## Computed distance to the site's neighbours, change in volume per atom and substitution energy for iodine-doped crystals

The table that follows gathers 17 iodine-doped crystals together with their distance to the site's neighbours, change in volume per atom and substitution energy. The values are not measured but calculated, with PET-OMat-S+D3(BJ) as implemented in UPET.

```
crystal    crystal structure                                                               defect  mean distance to neighbours (Å)  change in volume (%)  substitution energy (eV)
Al2Se3                    Cc                                            I-doped, cell of 30 atoms                           2.6268                 1.038                       0.5
W2Mo2Se7S                 Cm                                            I-doped, cell of 24 atoms                           2.7185                 1.876                       1.0
MoSeS                 P6_3mc  I-doped, +1.5% biaxial strain in the (0001) plane, cell of 24 atoms                           2.7256                 2.492                       1.2
WMoSe2S2                P3m1                                            I-doped, cell of 36 atoms                           2.7324                 1.227                       1.1
MoS2                P6_3/mmc    I-doped, +1% biaxial strain in the (0001) plane, cell of 24 atoms                           2.7370                 2.021                       1.3
W4TeSe7                 P3m1                                            I-doped, cell of 48 atoms                           2.7380                 1.104                       1.3
WMoSe3S                 P3m1                                            I-doped, cell of 24 atoms                           2.7540                 1.917                       1.3
Ga4TeSe2S               P3m1                                            I-doped, cell of 32 atoms                           2.7548                 0.107                      -0.1
ZnSe2                   Pa-3                                            I-doped, cell of 24 atoms                           2.7957                 2.223                       0.6
Mg2TeSe                P-4m2                                            I-doped, cell of 32 atoms                           2.9214                 0.637                       0.3
ZrSnSeS3                P3m1                                            I-doped, cell of 24 atoms                           2.9508                 1.972                      -0.1
InSe                   P-6m2                                            I-doped, cell of 32 atoms                           2.9659                 1.729                       0.4
ZrSnSe2S2                 Pm                                            I-doped, cell of 24 atoms                           3.0126                 3.100                      -0.5
SnSeS                   P2/m                                            I-doped, cell of 24 atoms                           3.0424                 2.774                      -0.2
Sb2S3                   R-3m                                            I-doped, cell of 35 atoms                           3.1672                 4.692                      -0.1
InSbTe2Se                R3m                                            I-doped, cell of 35 atoms                           3.2775                 1.766                      -0.6
BiSb3Te6                  P1                                            I-doped, cell of 30 atoms                           3.3164                 0.422                      -0.4
```

Of the crystals in the table, I-doped BiSb3Te6 has the largest distance to the site's neighbours, 3.3164 Å, and I-doped Al2Se3 the smallest, 2.6268 Å. There is a tendency, though not a strict one, for the distance to the site's neighbours to decrease as the substitution energy increases. Consider I-doped WMoSe3S and I-doped Al2Se3. The substitution energy is 1.3 eV for I-doped WMoSe3S and 0.5 eV for I-doped Al2Se3, so I-doped WMoSe3S has the higher substitution energy. Its distance to the site's neighbours, however, is larger: 2.7540 Å, as against 2.6268 Å. I-doped W4TeSe7 and I-doped W2Mo2Se7S also run against the tendency: the substitution energy is 1.3 eV for I-doped W4TeSe7 and 1.0 eV for I-doped W2Mo2Se7S, yet the distance to the site's neighbours is 2.7380 Å for I-doped W4TeSe7 and 2.7185 Å for I-doped W2Mo2Se7S, so the distance to the site's neighbours of I-doped W4TeSe7 is larger. If I take only the 3 crystals that contain antimony, the mean distance to the site's neighbours comes to 3.2537 Å. The remaining crystals give a mean of 2.8197 Å.